# Ionisation energy, band gap and electron affinity across films that contain iodine

For 11 films that contain iodine the table gives ionisation energy, band gap and electron affinity, each value calculated at the LDA level with GPAW. All crystal structures had been relaxed with PBEsol before these calculations were run.

| crystal | crystal structure | film | ionisation energy (eV) | band gap (eV) | electron affinity (eV) |
|---|---|---|---|---|---|
| Na3I2Br(11-20) | P-6m2 | 8.6 Å | 6.38 | 3.426 | 2.952 |
| Li3Ag2I5(110) | – | 10 Å, Ag at the surface | 6.11 | 1.589 | 4.521 |
| Li3Cu2I5(110) | – | 10 Å, Cu at the surface | 5.99 | 1.481 | 4.510 |
| LiI(110) | – | 10 Å, Li at the surface | 5.85 | 3.442 | 2.413 |
| TlI(110) | – | 15 Å, Tl at the surface | 5.51 | 1.458 | 4.054 |
| Na4H2ICl(11-20) | – | 7 Å, I at the surface | 5.46 | 3.142 | 2.315 |
| Hg2AsI(11-20) | R3m | 9.0 Å | 5.41 | 1.293 | 4.112 |
| Na2Li3I5(110) | – | 10 Å, Na at the surface | 5.28 | 3.062 | 2.222 |
| CsTlICl(110) | P4mm | 17.1 Å | 5.10 | 2.544 | 2.554 |
| InI(010) | Cmcm | 6.2 Å | 4.90 | 2.028 | 2.870 |
| Rb2Tl3I5(110) | – | 15 Å, Rb at the surface | 4.70 | 1.755 | 2.945 |

LiI(110) comes out with the largest band gap in the table, 3.442 eV, while Hg2AsI(11-20) has the smallest, 1.293 eV. Looking across the table, a larger electron affinity tends to come with a smaller band gap.

Compare Na3I2Br(11-20) with CsTlICl(110). The electron affinity is larger for Na3I2Br(11-20) (2.952 eV against 2.554 eV), but the band gap of Na3I2Br(11-20) is larger (3.426 eV against 2.544 eV). The 3 crystals that contain sodium have a mean band gap of 3.210 eV, while the others average 1.949 eV. Na3I2Br(11-20) and Rb2Tl3I5(110) have nearly the same electron affinity, 2.952 eV and 2.945 eV, yet their band gaps are clearly apart, at 3.426 eV and 1.755 eV.